# Calculated longitudinal speed of sound, elastic constant C12 and shear modulus of crystals that contain gold

Calculations with PET-OMat-S in UPET 0.3.1 have given us the longitudinal speed of sound, elastic constant C12 and shear modulus of 13 crystals that contain gold, which are set out in the table below.

| crystal | longitudinal speed of sound (km/s) | C12 (GPa) | shear modulus (GPa) |
|---|---|---|---|
| InNi2Au (P4/mmm) | 4.24 | 96.23 | 55.2 |
| InAu2PdSb (P3m1) | 2.91 | 66.95 | 10.4 |
| Ga2Au (antifluorite) | 3.37 | 75.13 | 18.3 |
| CuAu3 (Cu3Au type) | 3.21 | 128.48 | 23.5 |
| ScAuSn (half-Heusler) | 4.01 | 69.55 | 39.7 |
| MgAu (CsCl type) | 3.49 | 68.50 | 32.5 |
| NaAuCl2 (P4/mmm) | 2.79 | 27.32 | 4.7 |
| GaCoAgAu (P4mm) | 3.57 | 93.21 | 28.2 |
| In2Cu2Au (P3m1) | 3.39 | 78.39 | 24.1 |
| MnAuSi (half-Heusler) | 3.90 | 89.14 | 24.0 |
| AuPt3 (Cu3Au type) | 3.56 | 190.67 | 38.5 |
| InAuPdSb (P3m1) | 3.18 | 70.63 | 17.4 |
| ScAlAu (P6_3mc) | 4.36 | 82.10 | 45.4 |

The highest longitudinal speed of sound in the table belongs to ScAlAu (4.36 km/s), and the lowest to NaAuCl2 (2.79 km/s). There is a general tendency for the shear modulus to be higher where the longitudinal speed of sound is higher, even if not every crystal follows it. Against this trend, MnAuSi combines a higher longitudinal speed of sound than MgAu (3.90 km/s versus 3.49 km/s) with a shear modulus that is lower (24.0 GPa versus 32.5 GPa).

Calculations of this kind do not show whether all of these crystals can actually be made, and some of them exist only on paper.